**Crystals of space group C222: formation energy, mean nearest-neighbour distance and density**

Listed here are 8 crystals of space group C222 together with their formation energy, mean nearest-neighbour distance and density, each obtained from a PBEsol calculation in GPAW.

| crystal | formation energy (eV/atom) | mean nearest-neighbour distance (Å) | density (g/cm³) |
|---|---|---|---|
| Ta3Al4Ni2 | −0.0341 | 2.5483 | 9.32 |
| Ti2Al4W3 | 0.0350 | 2.6598 | 8.98 |
| Pd2SiGe | −0.3041 | 2.4955 | 8.59 |
| In8CdAu | −0.0390 | 2.8396 | 8.23 |
| SiGeSn2 | 0.1838 | 2.7745 | 6.45 |
| Al8Cu2AgAu | −0.1330 | 2.5769 | 5.60 |
| Ti3VO8 | −2.8905 | 1.9188 | 3.98 |
| Ge2SnO6 | −1.4582 | 1.7738 | 3.59 |

- As a rule, though with exceptions, a crystal whose formation energy is higher also has a larger mean nearest-neighbour distance.
- Compare Ti2Al4W3 with In8CdAu. The former has the higher formation energy, 0.0350 eV/atom against −0.0390 eV/atom, but its mean nearest-neighbour distance is smaller, 2.6598 Å against 2.8396 Å.
- The largest mean nearest-neighbour distance in the set belongs to In8CdAu (2.8396 Å), and the smallest belongs to Ge2SnO6 (1.7738 Å).